Table of net spin moments per atom for crystals of two elements

r2SCAN calculations in the unnamed code supplied the net spin moments per atom of the 10 crystals of two elements in the following table. Geometries were taken from a prior relaxation with PBEsol. Unlike the other quantities, the mean atomic mass requires no calculation beyond the formula.

| crystal | structure | net moment per atom (μB) | mean atomic mass (u) |
|---|---|---|---|
| Fe3Pt | Cu3Au type | 2.28 | 91 |
| Fe3Ni | Cu3Au type | 2.18 | 57 |
| Co9Cu5 | P3m1 | 1.13 | 61 |
| Ni2Pt | Immm | 0.67 | 104 |
| CoW | WC type | 0.45 | 121 |
| CrNi3 | I4/mmm | 0.42 | 57 |
| Mg2Co | P6_222 | 0.36 | 36 |
| VO2 | P4_2/mnm | 0.33 | 28 |
| CoS2 | Pa-3 | 0.33 | 41 |
| MnO2 | rutile | 0.00 | 29 |

Sorting the table by net spin moment per atom shows the mean atomic mass increasing for the most part. The tendency fails for Fe3Ni relative to CoW: the net spin moment per atom is larger for Fe3Ni (2.18 μB, as against 0.45 μB), whereas the mean atomic mass is lower (57 u, as against 121 u). Fe3Pt shows the largest net spin moment per atom in the table (2.28 μB), MnO2 the smallest (0.00 μB).